The table below lists the substitution energy and distance to the site's neighbours of 20 point defects in crystals that contain cadmium, all calculated with PBEsol in the unnamed code.

```
crystal       crystal structure                      defect  substitution energy (eV)  mean distance to neighbours (Å)
Zn2CdHgSe2S2                 Pm  Li-doped, cell of 32 atoms                      −1.2                           2.4171
CdGeAs2                   I-42d  Al-doped, cell of 40 atoms                      −0.3                           2.4463
Cd2AsBr                    P3m1  Ga-doped, cell of 36 atoms                       0.0                           2.4341
CdSnP2                    I-42d  Ga-doped, cell of 32 atoms                       0.2                           2.3943
BeCdGe2As4                  I-4  In-doped, cell of 40 atoms                       0.2                           2.6054
LaCd2Ru2B                P4/mmm  Ag-doped, cell of 24 atoms                       0.3                           2.2432
Cd2AsP3                      C2  In-doped, cell of 24 atoms                       0.4                           2.6796
ZnCdHg2Te4                  I-4  Ga-doped, cell of 32 atoms                       0.7                           2.7142
CdCuAgSiTe4                 I-4  Au-doped, cell of 40 atoms                       0.8                           2.7195
CdGeP2                    I-42d   N-doped, cell of 32 atoms                       0.9                           2.1320
MgCd2Hg2Te5               I-4m2  Sb-doped, cell of 30 atoms                       1.0                           2.7263
CdSiAs2                   I-42d  Ge-doped, cell of 32 atoms                       1.1                           2.4946
GaCd2AgTe4                I-42m  Ge-doped, cell of 32 atoms                       1.2                           2.7332
CdP2                     Pna2_1  Tl-doped, cell of 24 atoms                       1.3                           2.7092
Cd3Hg3Te4Se2                 Cm  Sb-doped, cell of 24 atoms                       1.5                           2.7362
CdO                   rock salt   S-doped, cell of 32 atoms                       1.7                           2.5123
Cd3SeS2                      Cm   P-doped, cell of 36 atoms                       2.1                           2.4845
CdSnO3                     Pnma  Bi-doped, cell of 40 atoms                       2.6                           2.1838
MgCd2Se3                 Cmc2_1  Sb-doped, cell of 24 atoms                       3.7                           2.8388
MgCdSiSnO6                   R3  Cu-doped, cell of 40 atoms                       5.4                           2.1607
```

For the distance to the site's neighbours, the extremes are Sb-doped MgCd2Se3 (2.8388 Å) and N-doped CdGeP2 (2.1320 Å), the former being the largest and the latter the smallest. Knowing the distance to the site's neighbours of a crystal here tells us little about its substitution energy. The crystals Bi-doped CdSnO3 and Cu-doped MgCdSiSnO6 have nearly the same distance to the site's neighbours (2.1838 Å and 2.1607 Å) but clearly different substitution energies (2.6 eV and 5.4 eV).

All defects considered here are neutral. Their energies are given for atoms exchanged with the pure elements.